For 8 crystals of space group P-3m1, the band gaps were calculated with PBE0 using PySCF, and the results are given in the table. The crystal structures had previously been relaxed with PBE. The mean atomic mass listed in the table is obtained from the formula alone, not from the calculations.

```
crystal     mean atomic mass (u)  band gap (eV)
CaCd2As2                    82.9           1.45
ScGaCu2O4                   38.2           2.63
Ge2PbS3                     74.8           1.02
GaInCu2O4                   47.0           2.01
GeSn2Te2Se                 107.4           0.89
BaCd2P2                     84.8           1.91
K3BrCl2                     44.7           6.57
AlGaCu2O4                   36.0           3.04
```

The largest band gap in the table is found for K3BrCl2 (6.57 eV), and the smallest band gap for GeSn2Te2Se (0.89 eV). An inverse relation between mean atomic mass and band gap is seen: the crystals with a higher mean atomic mass mostly show a smaller band gap. Counter to the trend, BaCd2P2 shows a band gap of 1.91 eV, which is larger than the 1.02 eV found for Ge2PbS3, even though BaCd2P2 has the higher mean atomic mass (84.8 u against 74.8 u).